For 8 crystals that contain antimony, we calculated the density and volume per atom with PET-OMat-S in UPET, and the results are gathered in the table below. The mean atomic mass follows from the formula and does not depend on the calculations.

```
crystal      structure  mean atomic mass (u)  density (g/cm³)  volume per atom (Å³)
Bi3Sb               Cm                187.17             8.73                 35.62
VGaSb           P3_112                 80.81             7.79                 17.23
CdSb              Pbca                117.09             6.43                 30.22
Bi3Sb4Br3         C2/m                135.37             6.38                 35.23
NbSbO4            Cmmm                 46.44             5.54                 13.91
AlGaInBiSb4       Aem2                113.44             5.33                 35.31
In4SbAs3            Cm                100.73             5.33                 31.37
AlBSbAs             Pm                 58.62             4.58                 21.27
```

Bi3Sb has the largest volume per atom of the table, 35.62 Å³. At the other end is NbSbO4, with 13.91 Å³. There is a general tendency for the volume per atom to be larger in crystals whose mean atomic mass is higher.

Compare VGaSb with AlBSbAs. Although the mean atomic mass of VGaSb (80.81 u) is higher than that of AlBSbAs (58.62 u), the volume per atom of VGaSb (17.23 Å³) is smaller than that of AlBSbAs (21.27 Å³). If we separate out the 3 crystals that contain bismuth, their volume per atom averages 35.39 Å³. For the rest, the average is 22.80 Å³.